## Ionisation energy, minimum direct gap and electron affinity calculated for films with (001) faces that contain oxygen

For 10 films with (001) faces that contain oxygen, the ionisation energy, minimum direct gap and electron affinity were calculated with HSE06, using VASP. The results are given in the table below. Before these calculations, the structures were relaxed with PBE.

| crystal | crystal structure | film | ionisation energy (eV) | minimum direct gap (eV) | electron affinity (eV) |
|---|---|---|---|---|---|
| ZrSiO4(001) | I4_1/a | 13.3 Å | 8.565 | 5.81 | 2.8 |
| MgO(001) | rock salt | 17.0 Å | 6.396 | 4.98 | 1.4 |
| SrCO3(001) | Pnma | 12.7 Å | 5.779 | 4.93 | 0.9 |
| ZrTiO4(001) | – | 8 Å, O at the surface | 7.205 | 3.95 | 3.3 |
| BiVO4(001) | I4_1/a | 11.8 Å | 8.159 | 3.49 | 4.7 |
| NaBiO2(001) | C2/c | 9.6 Å | 5.283 | 2.95 | 2.4 |
| Ge5S2O8(001) | – | 9 Å, S at the surface | 7.754 | 2.73 | 5.0 |
| Zr3Ti3S4O8(001) | – | 8 Å, S at the surface | 7.461 | 2.50 | 5.0 |
| Zr3Ti3Se4O8(001) | – | 8 Å, Se at the surface | 6.730 | 1.93 | 4.8 |
| Si2SnO6(001) | – | 8 Å, Sn at the surface | 5.785 | 1.62 | 4.2 |

Splitting the table by whether the crystals contain titanium gives 3 crystals with a mean electron affinity of 4.4 eV, and a mean of 3.1 eV for the rest. The electron affinity and the minimum direct gap mostly move in opposite directions. A crystal with a larger electron affinity usually has a smaller minimum direct gap. Comparing Ge5S2O8(001) with Si2SnO6(001) shows an exception. The electron affinity of Ge5S2O8(001) is larger (5.0 eV against 4.2 eV), while its minimum direct gap is larger (2.73 eV against 1.62 eV).